The maximum gap near the Fermi level and defect formation energy in the following table were computed in the unnamed plane-wave code with PBEsol, for 8 hydrogen interstitials in crystals that contain oxygen.

\begin{tabular}{lrrrr}
\hline
crystal & crystal structure & defect & max. gap near the Fermi level (eV) & defect formation energy (eV) \\
\hline
Al2O3 & R-3 & H interstitial, cell of 71 atoms & 5.69 & 4.04 \\
ScAlO3 & R3c & H interstitial, cell of 71 atoms & 4.79 & 3.13 \\
Mg2ZnO3 & P-3m1 & H interstitial, cell of 49 atoms & 2.53 & 2.78 \\
Si2N2O & Cmc2\_1 & H interstitial, cell of 41 atoms & 2.84 & 2.43 \\
YAlIn2O6 & R3 & H interstitial, cell of 41 atoms & 2.38 & 1.55 \\
Sr4SnO6 & R-3c & H interstitial, cell of 45 atoms & 3.02 & 1.51 \\
InHO2 & Pmn2\_1 & H interstitial, cell of 33 atoms & 1.83 & 0.99 \\
In2O3 & R-3c & H interstitial, cell of 41 atoms & 1.03 & 0.46 \\
\hline
\end{tabular}

Crystals with a higher defect formation energy mostly have a larger maximum gap near the Fermi level as well. Compare the H interstitial in Mg2ZnO3 and the H interstitial in Sr4SnO6: the defect formation energy is higher for the H interstitial in Mg2ZnO3 (2.78 eV, against 1.51 eV), but the maximum gap near the Fermi level is smaller (2.53 eV, against 3.02 eV). The 3 crystals that contain indium have a mean defect formation energy of 1.00 eV, the others one of 2.78 eV. Of all the crystals here, the H interstitial in Al2O3 has the highest defect formation energy (4.04 eV), while the H interstitial in In2O3 has the lowest (0.46 eV).